### Crystals of the WC type: lattice parameter c and bulk modulus

Here we collect calculated lattice parameter c and bulk modulus for 6 crystals of the WC type. The calculations used LDA and were run in SIESTA.

```
crystal  c (Å)  bulk modulus (GPa)
MoN      2.816              395.37
TaN      2.850              389.35
NbN      2.846              353.63
HfS      3.382              181.92
ZrS      3.412              162.66
SnS      3.750               55.74
```

The lattice parameter c and the bulk modulus tend to move in opposite directions here: a larger lattice parameter c usually comes with a lower bulk modulus. TaN and NbN go against this trend. TaN has the larger lattice parameter c of the two (2.850 Å against 2.846 Å), yet its bulk modulus (389.35 GPa) is higher than that of NbN (353.63 GPa). Averaged over the 3 crystals that contain sulfur, the bulk modulus is 133.44 GPa. For the remaining crystals the mean is 379.45 GPa.